Manganese-doped crystals: distance to the site's neighbours and change in volume per atom

For 9 manganese-doped crystals, the distance to the site's neighbours and change in volume per atom given here were computed at the SevenNet-0 level using SevenNet.

<table>
<tr><th>crystal</th><th>crystal structure</th><th>defect</th><th>mean distance to neighbours (Å)</th><th>change in volume (%)</th></tr>
<tr><td>ZrMo2</td><td>cubic Laves</td><td>Mn-doped, cell of 24 atoms</td><td>2.601</td><td>-1.2</td></tr>
<tr><td>LiGaO2</td><td>Pna2_1</td><td>Mn-doped, cell of 32 atoms</td><td>2.100</td><td>3.6</td></tr>
<tr><td>Fe2CoGe</td><td>F-43m</td><td>Mn-doped, cell of 32 atoms</td><td>2.462</td><td>-0.1</td></tr>
<tr><td>NbFeO4</td><td>I-4m2</td><td>Mn-doped, cell of 48 atoms</td><td>2.069</td><td>0.0</td></tr>
<tr><td>GaMo4S8</td><td>F-43m</td><td>Mn-doped, cell of 26 atoms</td><td>2.561</td><td>-1.2</td></tr>
<tr><td>Ge</td><td>P6_3/mmc</td><td>Mn-doped, cell of 32 atoms</td><td>2.337</td><td>-0.4</td></tr>
<tr><td>LuNi2B2C</td><td>I4/mmm</td><td>Mn-doped, cell of 30 atoms</td><td>2.074</td><td>0.2</td></tr>
<tr><td>MoN</td><td>P6_3/mmc</td><td>Mn-doped, cell of 32 atoms</td><td>2.186</td><td>-0.5</td></tr>
<tr><td>ZrHfV4</td><td>F-43m</td><td>Mn-doped, cell of 24 atoms</td><td>2.935</td><td>-3.0</td></tr>
</table>

Taken as a whole, the entries with a larger change in volume per atom show a smaller distance to the site's neighbours in most cases. One departure concerns Mn-doped LiGaO2 and Mn-doped NbFeO4. The change in volume per atom is 3.6 % for Mn-doped LiGaO2 and 0.0 % for Mn-doped NbFeO4, while the distance to the site's neighbours is 2.100 Å and 2.069 Å respectively, so the distance to the site's neighbours of Mn-doped LiGaO2 is larger despite the larger change in volume per atom. The largest distance to the site's neighbours in the table belongs to Mn-doped ZrHfV4 (2.935 Å), and the smallest to Mn-doped NbFeO4 (2.069 Å).